This table collects calculated values for 11 point defects in crystals that contain molybdenum. The properties shown are change in volume per atom and distance to the site's neighbours, and every value comes from PBE calculations in GPAW.

<table>
<tr><th>crystal</th><th>crystal structure</th><th>defect</th><th>change in volume (%)</th><th>mean distance to neighbours (Å)</th></tr>
<tr><td>NbMoSi2Ge2</td><td>Pm</td><td>25% In</td><td>4.0</td><td>2.91</td></tr>
<tr><td>MoGe2</td><td>I4/mmm</td><td>W-doped, cell of 27 atoms</td><td>0.1</td><td>2.73</td></tr>
<tr><td>W2MoSi4Ge2</td><td>C2</td><td>As-doped, cell of 27 atoms</td><td>1.2</td><td>2.72</td></tr>
<tr><td>WMoN2</td><td>P6_3/mmc</td><td>25% Sn</td><td>7.8</td><td>2.69</td></tr>
<tr><td>TlMo3Te3</td><td>P6_3/m</td><td>16.7% Se</td><td>-1.6</td><td>2.67</td></tr>
<tr><td>W2MoSi6</td><td>C222</td><td>25% Nb</td><td>1.2</td><td>2.65</td></tr>
<tr><td>MoSi2</td><td>P6_222</td><td>16.7% V</td><td>-0.8</td><td>2.61</td></tr>
<tr><td>MoP</td><td>WC type</td><td>25% Se, −0.8% biaxial strain in the (0001) plane</td><td>2.0</td><td>2.51</td></tr>
<tr><td>NbMoN2</td><td>P3m1</td><td>6.25% Se</td><td>4.3</td><td>2.42</td></tr>
<tr><td>HfNb2Mo3N6</td><td>P-6m2</td><td>16.7% C</td><td>0.3</td><td>2.18</td></tr>
<tr><td>MoSiC2</td><td>R3m</td><td>14.3% Ta</td><td>0.8</td><td>2.12</td></tr>
</table>

Sorting the crystals by change in volume per atom does not bring any order into the distance to the site's neighbours. In this table, the two properties are not clearly related.